**Calculated density and volume per atom for crystals that contain silicon**

In this exercise we look at 12 crystals that contain silicon. Their density and volume per atom were calculated with PET-OMat-S, using UPET, and are listed in the table. The mean atomic mass follows from the chemical formula alone and did not need any calculation. Whether each of these crystals can be made is not shown by calculations of this kind, and a few of them exist only on paper.

| crystal | structure | density (g/cm³) | mean atomic mass (u) | volume per atom (Å³) |
|---|---|---|---|---|
| CdSiAs2 | R3m | 4.68 | 72.58 | 25.8 |
| GdOs2Si2 | I4/mmm | 11.53 | 118.78 | 17.1 |
| Zr2HfTiSi4 | Pm | 6.39 | 65.14 | 16.9 |
| ZrTi2NbSi6Ge2 | C222 | 5.32 | 49.47 | 15.5 |
| Co3PtSi2Sn2 | Pm | 8.97 | 83.18 | 15.4 |
| GdFe2Si2 | I4/mmm | 7.10 | 65.02 | 15.2 |
| HfSi5Ge3C3 | P3m1 | 5.24 | 47.74 | 15.1 |
| Ti7NiSi8 | Cm | 4.36 | 38.65 | 14.7 |
| Ti2TaVSi6Ge2 | C2 | 6.15 | 53.45 | 14.4 |
| CoNi3Si8 | Pmmm | 4.85 | 38.31 | 13.1 |
| Cu2SiO4 | I-42m | 4.41 | 31.31 | 11.8 |
| V2SiSnH2 | Pmm2 | 6.10 | 41.78 | 11.4 |

CdSiAs2 has the largest volume per atom in the table, 25.8 Å³, and V2SiSnH2 the smallest, 11.4 Å³. A higher mean atomic mass mostly goes with a larger volume per atom in this table. Co3PtSi2Sn2 goes against this tendency. Its mean atomic mass is higher than that of Zr2HfTiSi4 (83.18 u against 65.14 u), yet its volume per atom, 15.4 Å³, is smaller than the 16.9 Å³ of Zr2HfTiSi4.